Computed band gap and electron affinity for a set of films that contain phosphorus

The following data cover 15 films that contain phosphorus. For each crystal they give the band gap and electron affinity, calculated with LDA in CP2K. The crystal structures were relaxed beforehand with r2SCAN.

| crystal | crystal structure | film | band gap (eV) | electron affinity (eV) |
|---|---|---|---|---|
| Al5SbAs3P(010) | Cm | 6.1 Å | 0.2 | 5.1 |
| Ga5As3P2(100) | Imm2 | 5.9 Å | 0.3 | 5.0 |
| AlInP2(100) | P-4m2 | 6.0 Å | 0.4 | 5.1 |
| In3As2P(100) | Imm2 | 6.4 Å | 0.5 | 4.6 |
| Al2InP3(100) | Imm2 | 5.9 Å | 0.5 | 5.1 |
| InBP2(11-20) | P3m1 | 3.6 Å | 0.8 | 4.6 |
| AlGa3P2N2(010) | Cm | 5.3 Å | 0.8 | 4.7 |
| Ga5Sb2As2P(11-20) | R3m | 8.2 Å | 0.9 | 4.1 |
| ZnSiP2(110) | I-42d | 9.5 Å | 1.0 | 4.8 |
| Mg2PCl(11-20) | P-6m2 | 13.4 Å | 1.0 | 4.1 |
| Al2In2BP5(010) | Cm | 7.7 Å | 1.2 | 4.4 |
| AlGa3PN3(010) | Cm | 5.0 Å | 1.3 | 4.3 |
| In5As4P(100) | I-4m2 | 4.3 Å | 1.4 | 3.8 |
| Al4As3P(010) | Cm | 7.9 Å | 1.8 | 3.9 |
| AlGaAsP(11-20) | P3m1 | 3.9 Å | 1.9 | 3.9 |

Where the band gap is larger, the electron affinity is usually smaller. The trend does not hold for ZnSiP2(110) relative to In3As2P(100). The band gap is larger for ZnSiP2(110) (1.0 eV) than for In3As2P(100) (0.5 eV). The electron affinity of ZnSiP2(110) (4.8 eV) is nonetheless larger than that of In3As2P(100) (4.6 eV).